For 9 point defects in crystals that contain carbon, we calculate the maximum shift of a host atom and outward shift of the neighbours with SevenNet-0, running the calculations in SevenNet, and collect the results in the table below.

<table>
<tr><th>crystal</th><th>crystal structure</th><th>defect</th><th>max. shift of a host atom (Å)</th><th>mean outward shift of neighbours (Å)</th></tr>
<tr><td>Al4C3</td><td>R-3m</td><td>Al vacancy (site 2 of 2), cell of 27 atoms</td><td>0.32</td><td>0.2</td></tr>
<tr><td>Si4GeSn2C5</td><td>Cm</td><td>Si vacancy (site 4 of 4), cell of 23 atoms</td><td>0.98</td><td>0.5</td></tr>
<tr><td>SiC3</td><td>P-4m2</td><td>Si-on-C antisite (next to 2 C and 2 Si), +1% biaxial strain in the (001) plane, cell of 32 atoms</td><td>0.32</td><td>0.2</td></tr>
<tr><td>MoSiC2</td><td>P3m1</td><td>Mo vacancy (site 1 of 2), cell of 31 atoms</td><td>0.12</td><td>0.0</td></tr>
<tr><td>NbC</td><td>zinc blende</td><td>C vacancy, cell of 31 atoms</td><td>0.10</td><td>-0.1</td></tr>
<tr><td>Hf2Si3C5</td><td>P3m1</td><td>Hf vacancy (site 1 of 2), cell of 29 atoms</td><td>0.26</td><td>0.1</td></tr>
<tr><td>Hf4TiC2N3</td><td>R3m</td><td>Ti-on-Hf antisite (site 1 of 4), cell of 30 atoms</td><td>0.06</td><td>0.0</td></tr>
<tr><td>SiC</td><td>zinc blende</td><td>C-on-Si antisite, cell of 54 atoms</td><td>0.22</td><td>-0.2</td></tr>
<tr><td>Si2Ge2SnC</td><td>P3m1</td><td>Sn-on-Ge antisite (next to 4 Si), cell of 24 atoms</td><td>0.17</td><td>0.1</td></tr>
</table>

The outward shift of the neighbours ranges from -0.2 Å for the C-on-Si antisite in SiC up to 0.5 Å for the Si vacancy in Si4GeSn2C5. Crystals with a larger maximum shift of a host atom mostly have a larger outward shift of the neighbours as well. Compare the C-on-Si antisite in SiC with the Ti-on-Hf antisite in Hf4TiC2N3. The maximum shift of a host atom is larger for the C-on-Si antisite in SiC, 0.22 Å against 0.06 Å, and still the outward shift of the neighbours of the C-on-Si antisite in SiC is smaller: -0.2 Å against 0.0 Å.